### Crystals that contain antimony, calculated density of states near the Fermi level, density and volume per atom

The density of states near the Fermi level, density and volume per atom below were calculated for 10 crystals that contain antimony with PBE, using VASP. Mean atomic mass comes from the formula, not from the calculations.

```
crystal      structure  mean atomic mass (u)  DOS within 0.2 eV of the Fermi level (states/eV per atom)  density (g/cm³)  volume per atom (Å³)
AlIn3SbN3         Pmm2                    67                                                      0.140            5.989                 18.55
Al2GaSb2N         P3m1                    64                                                      0.204            4.567                 23.10
Sb4N5             I4/m                    62                                                      0.273            6.693                 15.36
La2CuAgSb4       P-4m2                   117                                                      0.281            7.443                 26.11
AlIn3Bi2Sb2       Fmm2                   129                                                      0.298            7.230                 29.65
GaSb2P3          P-6m2                    68                                                      0.371            4.372                 25.71
Al2GaAuSb4          Cm                   101                                                      0.413            5.555                 30.18
PdBiSb             P-1                   146                                                      0.416            9.718                 24.90
In8AuSb           C222                   124                                                      0.479            7.455                 27.56
YSbTe4           P-6m2                   120                                                      0.536            5.825                 34.26
```

The density of states near the Fermi level is highest for YSbTe4, at 0.536 states/eV per atom, and lowest for AlIn3SbN3, at 0.140 states/eV per atom. The density of states near the Fermi level is mostly higher where the volume per atom is larger. Against this tendency, the volume per atom of AlIn3Bi2Sb2 exceeds that of PdBiSb (29.65 Å³ against 24.90 Å³), while its density of states near the Fermi level is lower: 0.298 states/eV per atom against 0.416 states/eV per atom. For the 3 crystals that contain nitrogen, the mean density of states near the Fermi level comes to 0.206 states/eV per atom. The remaining crystals give 0.399 states/eV per atom. With PBE, volumes tend to come out slightly too large and densities slightly too low.